The volume per atom and density of 16 crystals that contain antimony are shown below. They were computed with MACE at the MACE-MPA-0 level. The mean atomic mass was not computed in the calculations. It is derived from the formula.

```
crystal              volume per atom (Å³)  mean atomic mass (u)  density (g/cm³)
In2SbAs (R3m)                      32.950                106.58              5.4
AlGaInSb3 (P-4m2)                  31.806                 96.13              5.0
Al2BiSb (R3m)                      31.447                 96.18              5.1
Bi2SbTe2S (P-3m1)                  30.111                137.83              7.6
GaIn5SbAs4P (Pm)                   29.207                 91.35              5.2
In4SbP3 (I-42m)                    28.652                 84.25              4.9
Al2GaInSbAs3 (Cm)                  26.415                 73.13              4.6
Ga4Sb2AsP (Cm)                     25.741                 78.54              5.1
Al3SbAs2 (P3m1)                    25.240                 58.76              3.9
Ga4BSb2As3 (R3m)                   23.722                 75.80              5.3
Ni2Au4Pd3Sb3 (P3m1)                20.291                132.48             10.8
Li4Ag2BiSb (P-4m2)                 19.049                 71.78              6.3
Cu3SbS4 (I-43m)                    17.721                 55.08              5.2
SbO2 (I4_1/amd)                    15.723                 51.25              5.4
AlBSbN (P3m1)                      14.831                 43.39              4.9
FeSbO4 (Cmmm)                      11.600                 40.27              5.8
```

The smallest volume per atom is found for FeSbO4, with 11.600 Å³. The largest is found for In2SbAs, with 32.950 Å³. The table shows a tendency. The larger the volume per atom, the higher the mean atomic mass, in most cases. In4SbP3 and Ni2Au4Pd3Sb3 are an exception. In4SbP3 has the larger volume per atom (28.652 Å³ against 20.291 Å³). Yet its mean atomic mass is lower, at 84.25 u against 132.48 u. The table holds 5 crystals that contain indium. The mean volume per atom is 29.806 Å³ for these and 21.407 Å³ for the rest. The calculations say nothing about whether every crystal here can be made. Some have so far been described only on paper.